VASP calculations at the r2SCAN-L level gave the density of states near the Fermi level and volume per atom of 9 crystals that contain niobium shown in the table. Values of the mean atomic mass follow from the composition and were not obtained from the calculations.

```
crystal,structure,mean atomic mass (u),DOS within 0.2 eV of the Fermi level (states/eV per atom),volume per atom (Å³)
Nb3Sn,Pm-3n,99.4,1.5,18.7
NbPt,Pmma,144.0,0.9,16.5
NbPt,R-3m,144.0,0.8,16.6
NbVC2,R-3m,42.0,0.5,10.2
NbGe,P2_13,82.8,0.4,17.1
SrLaNb2O6,I-42m,50.8,0.4,13.2
Ti2NbGe6,C222,69.4,0.4,16.0
TiNb2Si2,P4/mbm,58.0,0.3,15.5
ScNbC2,R-3m,40.5,0.1,11.8
```

Of all crystals in the table, Nb3Sn has the largest volume per atom, at 18.7 Å³. NbVC2 has the smallest, at 10.2 Å³. There is a tendency for the mean atomic mass to be higher in crystals whose volume per atom is larger. NbGe has a larger volume per atom than NbPt (Pmma) (17.1 Å³ against 16.5 Å³), but its mean atomic mass is lower (82.8 u against 144.0 u).